Maximum shift of a host atom, gap between filled and empty levels, defect formation energy and outward shift of the neighbours of point defects in crystals that contain aluminium

Below are the maximum shift of a host atom, gap between filled and empty levels, defect formation energy and outward shift of the neighbours of 13 point defects in crystals that contain aluminium. None of these numbers are measured. They come from PBEsol calculations done in VASP.

| crystal | crystal structure | defect | max. shift of a host atom (Å) | gap between filled and empty levels (eV) | defect formation energy (eV) | mean outward shift of neighbours (Å) |
|---|---|---|---|---|---|---|
| AlGaO3 | R-3 | Al-on-Ga antisite, cell of 40 atoms | 0.1 | 4.2 | -2.91 | -0.1 |
| Al2In4Sb5P | P3m1 | Al-on-In antisite (site 1 of 4), cell of 36 atoms | 0.1 | 0.0 | -0.33 | -0.1 |
| AlGa2As2P | Imm2 | Ga-on-Al antisite, cell of 30 atoms | 0.0 | 1.2 | 0.28 | 0.0 |
| ScAl2BiO6 | R3 | Bi vacancy, cell of 39 atoms | 0.2 | 0.0 | 5.22 | 0.1 |
| GaAlN2 | C222 | Ga-on-Al antisite, −1.5% biaxial strain in the (110) plane, cell of 32 atoms | 0.0 | 2.8 | 1.80 | 0.0 |
| Sc2AlInN4 | P3m1 | Sc-on-Al antisite, cell of 32 atoms | 0.1 | 1.8 | -1.33 | 0.1 |
| Al4SbP3 | Cm | Al vacancy (site 4 of 4), cell of 31 atoms | 0.2 | 0.0 | 4.26 | -0.1 |
| Al3GaB2N6 | Cm | Ga-on-Al antisite (site 1 of 3), cell of 36 atoms | 0.1 | 3.9 | 1.76 | 0.0 |
| AlGaCu2Se4 | I-4 | Se vacancy, cell of 31 atoms | 0.7 | 0.7 | 2.81 | 0.1 |
| Al2GaInO6 | R3 | Al-on-Ga antisite, cell of 40 atoms | 0.1 | 3.2 | -2.93 | -0.1 |
| ScAlIn2N4 | C2/m | Al-on-In antisite, cell of 32 atoms | 0.3 | 1.6 | -2.53 | -0.1 |
| Sc3AlN4 | C2/m | Sc vacancy (site 1 of 2), cell of 31 atoms | 0.2 | 0.0 | 9.10 | 0.1 |
| ScAl3In2N6 | P31m | In vacancy, cell of 35 atoms | 0.2 | 0.5 | 6.22 | 0.0 |

If you compare gaps between filled and empty levels and defect formation energies, the crystals with the larger gaps between filled and empty levels mostly have the lower defect formation energies. An example that does not fit is the Ga-on-Al antisite in Al3GaB2N6 against the Al-on-In antisite in ScAlIn2N4: 3.9 eV against 1.6 eV in gap between filled and empty levels, but 1.76 eV against -2.53 eV in defect formation energy, so the defect formation energy of the Ga-on-Al antisite in Al3GaB2N6 is higher. For clarity, these are neutral defects, and the energies assume atoms are exchanged with the pure elements.